Maximum zone-centre phonon frequency without LO shift, density and elastic constant C11 in a set of crystals of space group R3 that contain sulfur

This table reports calculated maximum zone-centre phonon frequency without LO shift, density and elastic constant C11 for 7 crystals of space group R3 that contain sulfur. The calculations were made with PET-OMat-S in UPET. The mean atomic mass is fixed by the formula of each crystal and is therefore not a calculated result.

```
crystal,"max. phonon at Γ, no LO shift (cm⁻¹)",density (g/cm³),C11 (GPa),mean atomic mass (u)
Pd4Se3S5,427.34,6.08,108.5,68.6
Mg2ZrHfS6,348.16,4.00,116.8,51.1
MgTiSb2S6,334.38,3.71,68.6,50.8
NbMn2AlS6,339.47,3.85,65.1,42.2
Mg2ZrVS6,346.41,3.19,113.1,38.3
Ni3SO6,704.01,5.38,312.8,30.4
Mn3SO6,695.28,4.63,264.4,29.3
```

The elastic constant C11 is highest for Ni3SO6 and lowest for NbMn2AlS6, with values of 312.8 GPa and 65.1 GPa. As a tendency, the maximum zone-centre phonon frequency without LO shift and the elastic constant C11 rise together: the crystals whose maximum zone-centre phonon frequency without LO shift is higher are mostly those whose elastic constant C11 is higher.

The tendency does not hold for Pd4Se3S5 and Mg2ZrHfS6. The maximum zone-centre phonon frequency without LO shift is 427.34 cm⁻¹ for Pd4Se3S5 and 348.16 cm⁻¹ for Mg2ZrHfS6, so it is higher for Pd4Se3S5, whereas the elastic constant C11 of Pd4Se3S5 (108.5 GPa) is lower than that of Mg2ZrHfS6 (116.8 GPa). The 3 crystals that contain magnesium have a mean elastic constant C11 of 99.5 GPa, and the others one of 187.7 GPa.